# Table of formation energy, maximum zone-centre phonon frequency without LO shift and mean nearest-neighbour distance: crystals that contain oxygen

The table lists the formation energy, maximum zone-centre phonon frequency without LO shift and mean nearest-neighbour distance of 10 crystals that contain oxygen, calculated with SevenNet-0 in SevenNet 0.13.0. Unlike the other columns, the mean atomic mass follows directly from the formula.

```
crystal,formation energy (eV/atom),"max. phonon at Γ, no LO shift (cm⁻¹)",mean nearest-neighbour distance (Å),mean atomic mass (u)
TiSiO4 (I-4),-2.9597,1060,1.6619,23.3
Sc3Ti2N3O4 (I-4m2),-2.2383,882,1.9954,28.1
TiSi2SnO8 (Immm),-2.4115,854,1.8409,29.2
ScAlCu2O4 (P2/m),-2.2171,683,1.8936,32.9
BaZrTiSnO6 (P4mm),-2.7584,800,2.0928,49.1
ScGaHgO4 (R3m),-1.9678,600,2.0391,54.2
LaAlPbO4 (I4mm),-2.5942,602,2.1127,62.4
HfTaSnO6 (Imm2),-2.4888,592,2.1685,63.8
Ba2NbBiO6 (P4/mmm),-2.3556,661,2.2788,67.3
Lu4PClO4 (C2/m),-3.0315,556,2.2949,83.0
```

Of all entries, TiSiO4 reaches the highest maximum zone-centre phonon frequency without LO shift (1060 cm⁻¹) and Lu4PClO4 the lowest (556 cm⁻¹). As the maximum zone-centre phonon frequency without LO shift increases, the mean atomic mass mostly decreases. The tendency fails for Ba2NbBiO6 and ScGaHgO4. Although Ba2NbBiO6 has the higher maximum zone-centre phonon frequency without LO shift, 661 cm⁻¹ against 600 cm⁻¹, its mean atomic mass of 67.3 u is higher than the 54.2 u of ScGaHgO4. The 4 crystals that contain titanium have a mean maximum zone-centre phonon frequency without LO shift of 899 cm⁻¹, the others one of 616 cm⁻¹.